Calculations with MACE-MPA-0 in MACE supplied the distance to the site's neighbours and change in volume per atom of the 10 point defects in crystals that contain tantalum shown in the table.

| crystal | crystal structure | defect | mean distance to neighbours (Å) | change in volume (%) |
|---|---|---|---|---|
| ScTaH2 | Pmmm | 12.5% Bi, −0.75% biaxial strain in the (001) plane | 2.8723 | 1.05 |
| Ta | bcc | 12.5% Mn | 2.8229 | -5.24 |
| TiTaSi2 | R-3m | 25% Zr | 2.6227 | 2.26 |
| TaAu3Te2S2 | Cmm2 | As-doped, −0.8% biaxial strain in the (010) plane, cell of 32 atoms | 2.5285 | 0.13 |
| HfTa2C3 | P2/m | 16.7% Si | 2.4891 | 7.28 |
| Ta2NbN3 | P-6 | 8.33% Bi | 2.2785 | 1.64 |
| TaNb3N4 | Fmm2 | 25% B | 2.2659 | 4.16 |
| LuTaO4 | P2/c | Nb-doped, cell of 24 atoms | 2.0424 | 0.13 |
| Ba2TiTaO6 | P4/mmm | 8.33% N | 2.0165 | 0.50 |
| TaNbO5 | Pmc2_1 | Ru-doped, cell of 28 atoms | 1.9008 | -1.39 |

The distance to the site's neighbours ranges from 1.9008 Å for Ru-doped TaNbO5 to 2.8723 Å for ScTaH2 with 12.5% Bi. Knowing the change in volume per atom of one of these crystals gives little indication of its distance to the site's neighbours.